We calculate the electron mean free path at 300 K, basal-plane Drude plasma energy and mean nearest-neighbour distance of 8 crystals that contain aluminium with r2SCAN, using the unnamed code, and collect the values in the table below.

```
crystal   structure  electron mean free path at 300 K (nm)  basal-plane Drude plasma energy (eV)  mean nearest-neighbour distance (Å)
AlNiCu         P3m1                                  11.92                                   5.5                                 2.46
AlNi        WC type                                  23.05                                   4.9                                 2.46
Al3Co2Ag     P4/mmm                                  15.36                                   3.8                                 2.50
Al4CuIr        I422                                   6.67                                   6.1                                 2.54
Al3CuRu2     P4/mmm                                  18.66                                   5.8                                 2.55
AlGaRu2      P4/mmm                                   7.41                                   7.4                                 2.59
AlCuPt2      P4/mmm                                  19.70                                   3.8                                 2.64
Al3Ag        I4/mmm                                  11.90                                  10.5                                 2.86
```

The table shows a tendency for the electron mean free path at 300 K to decrease as the basal-plane Drude plasma energy increases. Counter to this tendency, the electron mean free path at 300 K of Al3Ag (11.90 nm) is longer than that of Al4CuIr (6.67 nm), even though the basal-plane Drude plasma energy of Al3Ag is higher (10.5 eV vs 6.1 eV).